Comparison of surface energy and ionisation energy across films with (100) faces

Listed below are the surface energy and ionisation energy of 12 films with (100) faces. None of the values is taken from experiment: each was calculated with PBE, with the unnamed code used for the runs.

| crystal | crystal structure | film | surface energy (J/m²) | ionisation energy (eV) |
|---|---|---|---|---|
| TiSiO4(100) | Cmmm | 9.4 Å | 0.69 | 7.4 |
| GaCuS2(100) | Pmn2_1 | 5.7 Å | 0.31 | 5.3 |
| BaCdPF(100) | P4/nmm | 8.7 Å | 0.58 | 3.7 |
| Ga6Sb2AsP3(100) | C2 | 18.4 Å | 0.49 | 4.8 |
| GaIn4Bi5(100) | I-4m2 | 9.6 Å | 0.25 | 4.1 |
| ZnSiO3(100) | C2/m | 14.9 Å | 1.44 | 6.4 |
| Li3AgBrCl3(100) | I4mm | 10.3 Å | 0.12 | 5.9 |
| Li3PSe2S2(100) | P-42_1m | 15.4 Å | 0.21 | 5.9 |
| HfTiO4(100) | C2/m | 6.1 Å | 1.42 | 5.6 |
| SiO2(100) | rutile | 12.7 Å | 0.95 | 8.5 |
| CsAuBr3(100) | I4/mmm | 15.9 Å | 0.08 | 6.2 |
| Cd5Se4S(100) | Imm2 | 4.3 Å | 0.23 | 5.8 |

The highest surface energy in the table is found for ZnSiO3(100), at 1.44 J/m², and the lowest surface energy for CsAuBr3(100), at 0.08 J/m². For the crystals listed here, the surface energy cannot be predicted from the ionisation energy in any clear way.